Using MACE 0.3.16 with MACE-MPA-0, I calculated the density, bulk modulus and Young's modulus of 9 crystals of space group Cmmm, as listed below.

| crystal | density (g/cm³) | bulk modulus (GPa) | Young's modulus (GPa) |
|---|---|---|---|
| CrCoCl2F2 | 3.7 | 59.25 | 67.1 |
| LaGaInNi | 7.1 | 67.17 | 89.7 |
| LaGaInPd | 7.6 | 68.01 | 75.9 |
| Mg3CoF8 | 3.4 | 89.51 | 118.8 |
| MgPdF4 | 4.4 | 91.02 | 84.8 |
| TaAl8CuRh2 | 5.2 | 116.08 | 136.8 |
| ZnGe3O4 | 5.6 | 159.26 | 77.1 |
| TiGeO4 | 5.0 | 188.61 | 279.2 |
| ScPO4 | 4.0 | 207.37 | 310.0 |

In terms of density, LaGaInPd was at the top with 7.6 g/cm³ and Mg3CoF8 at the bottom with 3.4 g/cm³. There was no clear trend between the Young's modulus and the density in this set. With almost equal Young's modulus, 75.9 GPa for LaGaInPd and 77.1 GPa for ZnGe3O4, the two still differed clearly in density, 7.6 g/cm³ against 5.6 g/cm³. I split the table into the 3 crystals that contain fluorine and the remainder. The mean density was 3.8 g/cm³ for the first group and 5.8 g/cm³ for the second.